This table collects 10 zinc-doped crystals. Their substitution energy, distance to the site's neighbours and change in volume per atom were calculated with UPET at the PET-OMAD-S level.

<table>
<tr><th>crystal</th><th>crystal structure</th><th>defect</th><th>substitution energy (eV)</th><th>mean distance to neighbours (Å)</th><th>change in volume (%)</th></tr>
<tr><td>Al2In4PN5</td><td>Cm</td><td>Zn-doped, cell of 24 atoms</td><td>2.23</td><td>2.079</td><td>0.4</td></tr>
<tr><td>AlIn3N4</td><td>Pm</td><td>Zn-doped, cell of 32 atoms</td><td>3.37</td><td>2.080</td><td>0.9</td></tr>
<tr><td>Ga6P5N</td><td>Cm</td><td>Zn-doped, cell of 36 atoms</td><td>0.30</td><td>2.103</td><td>-0.2</td></tr>
<tr><td>AlCuSn2O6</td><td>R3</td><td>Zn-doped, cell of 40 atoms</td><td>3.50</td><td>2.105</td><td>1.2</td></tr>
<tr><td>Sc3Ga2InN6</td><td>Cm</td><td>Zn-doped, cell of 24 atoms</td><td>1.33</td><td>2.221</td><td>0.4</td></tr>
<tr><td>Si</td><td>Ia-3</td><td>Zn-doped, cell of 64 atoms</td><td>0.73</td><td>2.432</td><td>-0.3</td></tr>
<tr><td>GaSb</td><td>wurtzite</td><td>Zn-doped, cell of 36 atoms</td><td>0.35</td><td>2.601</td><td>-0.3</td></tr>
<tr><td>InSb</td><td>wurtzite</td><td>Zn-doped, cell of 36 atoms</td><td>0.35</td><td>2.641</td><td>-1.3</td></tr>
<tr><td>TaNbAl6</td><td>C2/m</td><td>Zn-doped, cell of 24 atoms</td><td>0.24</td><td>2.804</td><td>-0.2</td></tr>
<tr><td>Sc</td><td>fcc</td><td>Zn-doped, cell of 27 atoms</td><td>-0.24</td><td>3.154</td><td>-1.9</td></tr>
</table>

Crystals with a larger change in volume per atom tend to have a higher substitution energy as well, though not in every case. One exception is Zn-doped TaNbAl6. Its change in volume per atom is larger than that of Zn-doped InSb (-0.2 % against -1.3 %), yet its substitution energy is lower (0.24 eV against 0.35 eV).

For the defect energies, the defects are neutral and atoms are taken from or returned to the pure elements.